### Table of formation energy and mean nearest-neighbour distance: crystals that contain tantalum

Logged here are 13 crystals that contain tantalum with their formation energy and mean nearest-neighbour distance, computed at the r2SCAN level using GPAW. Mean atomic masses are worked out from the formulae alone and are not part of the computed results.

| crystal | mean atomic mass (u) | formation energy (eV/atom) | mean nearest-neighbour distance (Å) |
|---|---|---|---|
| ScTaN2O (Cmmm) | 54.0 | −2.1100 | 1.9448 |
| Na2TaNbO6 (R3) | 41.6 | −2.8230 | 1.9984 |
| HfTa2SiC4 (P3m1) | 77.1 | −0.1716 | 2.0061 |
| LuTaO4 (P-4m2) | 70.0 | −3.3184 | 2.0699 |
| Ta3VC4 (Pm-3m) | 80.2 | −0.6599 | 2.2043 |
| LuTaN2 (P6_3/mmc) | 96.0 | −1.7169 | 2.2509 |
| Ti2TaPd3Si3 (Amm2) | 75.6 | −0.7495 | 2.5011 |
| TaAlFe2 (Heusler) | 79.9 | −0.2779 | 2.5481 |
| TaSn (zinc blende) | 149.8 | 1.5527 | 2.7213 |
| TaNb3W4 (Cmmm) | 149.4 | −0.0329 | 2.7508 |
| TiTaAl5W (P4/mmm) | 68.4 | −0.2549 | 2.7695 |
| HfTaSi (P3_212) | 129.2 | −0.3024 | 2.7910 |
| TaNb (P4/nmm) | 136.9 | −0.0008 | 2.8609 |

Taken across the table, the crystals with the higher formation energy mostly show the higher mean atomic mass too. TiTaAl5W goes against this: its formation energy is higher than that of LuTaN2 (−0.2549 eV/atom against −1.7169 eV/atom), yet its mean atomic mass is lower (68.4 u against 96.0 u). HfTa2SiC4 and HfTaSi also break the pattern. Although HfTa2SiC4 has a higher formation energy than HfTaSi (−0.1716 eV/atom and −0.3024 eV/atom respectively), its mean atomic mass is lower: 77.1 u, compared with 129.2 u.

Whether every crystal here can actually be made is not something these calculations tell us. Some are known only on paper.